## Computed surface energy, work function and mean nearest-neighbour distance of films with (11-20) faces

The following table reports calculated values of the surface energy, work function and mean nearest-neighbour distance for 9 films with (11-20) faces, obtained at the LDA level in SIESTA.

| crystal | crystal structure | film | surface energy (J/m²) | work function (eV) | mean nearest-neighbour distance (Å) |
|---|---|---|---|---|---|
| LiIr(11-20) | WC type | 6.6 Å | 2.66 | 3.6 | 2.5392 |
| Ti(11-20) | hcp | 5.8 Å | 2.38 | 2.7 | 2.6811 |
| Al3Ir(11-20) | P6_3/mmc | 10.7 Å | 1.58 | 4.5 | 2.4739 |
| ZnSnN2(11-20) | P-6m2 | 3.6 Å | 1.31 | 4.7 | 2.0301 |
| CaSiGe(11-20) | R3m | 7.8 Å | 1.13 | 3.1 | 2.5730 |
| AlP(11-20) | NiAs type | 7.2 Å | 1.03 | 5.6 | 2.4456 |
| AuSn(11-20) | NiAs type | 4.3 Å | 0.96 | 4.2 | 2.7375 |
| NiS(11-20) | NiAs type | 5.1 Å | 0.93 | 5.4 | 2.2033 |
| InAg(11-20) | WC type | 6.4 Å | 0.81 | 4.1 | 2.7760 |

In most of these crystals a larger mean nearest-neighbour distance is matched by a smaller work function, although this holds as a tendency rather than a rule. One pair that goes against it is AlP(11-20) and ZnSnN2(11-20). Although AlP(11-20) has the larger mean nearest-neighbour distance, 2.4456 Å compared with 2.0301 Å, its work function of 5.6 eV is larger than the 4.7 eV of ZnSnN2(11-20). At one end of the range of work functions stands AlP(11-20) with 5.6 eV, at the other Ti(11-20) with 2.7 eV.